# Crystals that contain germanium and their maximum zone-centre phonon frequency without LO shift and mean nearest-neighbour distance

Below are maximum zone-centre phonon frequency without LO shift and mean nearest-neighbour distance of 13 crystals that contain germanium, calculated with PET-MAD-S 1.6+D3(BJ) using UPET. Such calculations leave open whether all of these crystals can be made, since some exist only on paper.

\begin{tabular}{lrr}
\hline
crystal & max. phonon at Γ, no LO shift (cm⁻¹) & mean nearest-neighbour distance (Å) \\
\hline
Si4GePbN8 (F-43m) & 1019.5 & 1.890 \\
ZnGeN2 (R3m) & 809.4 & 1.864 \\
Si3Ge3N8 (C2) & 938.7 & 1.753 \\
GeSnS4 (P2/m) & 378.6 & 2.456 \\
CdAg2GeTe4 (I-42m) & 220.5 & 2.681 \\
GeSnSb4Te8 (Cm) & 181.7 & 2.971 \\
GePbC2 (P-4m2) & 607.0 & 2.079 \\
ZnGeN2 (R-3m) & 683.4 & 2.069 \\
HfGeSeS3 (P3m1) & 388.9 & 2.501 \\
Si2Ge2SnC (P3m1) & 749.2 & 2.178 \\
HfSi4GeN8 (F-43m) & 1059.5 & 1.883 \\
GeSnBi4Se8 (Cm) & 205.9 & 2.818 \\
Co2SiGe (P2\_1) & 434.4 & 2.300 \\
\hline
\end{tabular}

Crystals with a higher maximum zone-centre phonon frequency without LO shift mostly have a smaller mean nearest-neighbour distance. Compare Si4GePbN8 with ZnGeN2 (R3m). Si4GePbN8 has the higher maximum zone-centre phonon frequency without LO shift, 1019.5 cm⁻¹ against 809.4 cm⁻¹, and still its mean nearest-neighbour distance of 1.890 Å is larger than the 1.864 Å of ZnGeN2 (R3m).

Another case runs against the tendency. The maximum zone-centre phonon frequency without LO shift of HfSi4GeN8 (1059.5 cm⁻¹) is higher than that of Si3Ge3N8 (938.7 cm⁻¹), whereas the mean nearest-neighbour distance of HfSi4GeN8 (1.883 Å) is larger than the mean nearest-neighbour distance of Si3Ge3N8 (1.753 Å). HfSi4GeN8 and GeSnSb4Te8 mark the two ends of the range in maximum zone-centre phonon frequency without LO shift, with 1059.5 cm⁻¹ and 181.7 cm⁻¹. The 5 crystals that contain nitrogen have a mean maximum zone-centre phonon frequency without LO shift of 902.1 cm⁻¹, the others one of 395.8 cm⁻¹.